## Point defects in crystals that contain lithium, calculated maximum shift of a host atom and defect formation energy

This table holds calculated maximum shift of a host atom and defect formation energy for 8 point defects in crystals that contain lithium. The method was PET-OMAD-S, and the program was UPET 0.3.1.

```
crystal     crystal structure                                                       defect  max. shift of a host atom (Å)  defect formation energy (eV)
LiPd2Ge               Heusler                                 Ge vacancy, cell of 31 atoms                           0.04                          2.25
Li2GaRh                 F-43m                          Rh-on-Ga antisite, cell of 32 atoms                           0.05                          1.71
RbCaLi2Se4               I4mm                                 Rb vacancy, cell of 31 atoms                           0.04                          2.98
Li2ZnSi3                 P3m1  Li-on-Si antisite (next to 3 Li and 4 Si), cell of 24 atoms                           0.52                          0.32
LiIn2CuSe4                I-4                                 Cu vacancy, cell of 31 atoms                           0.13                          0.67
Li2LaAl               Heusler                                 Li vacancy, cell of 31 atoms                           0.66                         −0.09
LiAl2Rh               Heusler                          Al-on-Rh antisite, cell of 32 atoms                           0.10                          2.07
LiMgPt4                   P-6                          Mg-on-Li antisite, cell of 36 atoms                           0.08                         −0.26
```

A larger maximum shift of a host atom usually goes with a lower defect formation energy in this table. Not all pairs follow the trend. The Li-on-Si antisite in Li2ZnSi3 has a larger maximum shift of a host atom than the Mg-on-Li antisite in LiMgPt4 (0.52 Å vs. 0.08 Å). Its defect formation energy is higher, though: 0.32 eV vs. −0.26 eV. Neutral defects only. The reference for exchanged atoms is the pure elements.